For 9 films that contain germanium, the ionisation energy, electron affinity and minimum direct gap were calculated in GPAW with r2SCAN, and the table collects the results. Before these calculations, the crystal structures were relaxed with PBE.

| crystal | crystal structure | film | ionisation energy (eV) | electron affinity (eV) | minimum direct gap (eV) |
|---|---|---|---|---|---|
| BeGeAsP(11-20) | R3m | 9.5 Å | 5.23 | 5.0 | 0.2 |
| Ge2SnTe3(11-20) | – | 13 Å, Sn at the surface | 4.21 | 3.9 | 0.3 |
| Ge2PbTe3(11-20) | – | 13 Å, Pb at the surface | 4.26 | 3.6 | 0.7 |
| GeTe(11-20) | R3m | 4.2 Å | 4.75 | 4.1 | 0.9 |
| SiGeSn2(110) | C2/m | 6.1 Å, H-capped | 5.30 | 3.4 | 2.0 |
| SiGe(11-20) | wurtzite | 9.9 Å, H-capped | 4.77 | 3.2 | 2.0 |
| SiGeSn(010) | Cm | 4.2 Å, H-capped | 5.16 | 3.0 | 2.2 |
| GeO2(100) | rutile | 8.9 Å | 8.88 | 6.4 | 2.5 |
| SiGe3(11-20) | P3m1 | 4.0 Å, H-capped | 5.65 | 2.7 | 3.3 |

On the whole, the ionisation energy rose with the minimum direct gap, though not in every case. This did not hold for GeTe(11-20) and BeGeAsP(11-20). GeTe(11-20) had a larger minimum direct gap (0.9 eV, against 0.2 eV for BeGeAsP(11-20)), and yet its ionisation energy was lower: 4.75 eV against 5.23 eV. Averaged over the 4 crystals that contain silicon, the minimum direct gap was 2.4 eV, compared with 0.9 eV for the others.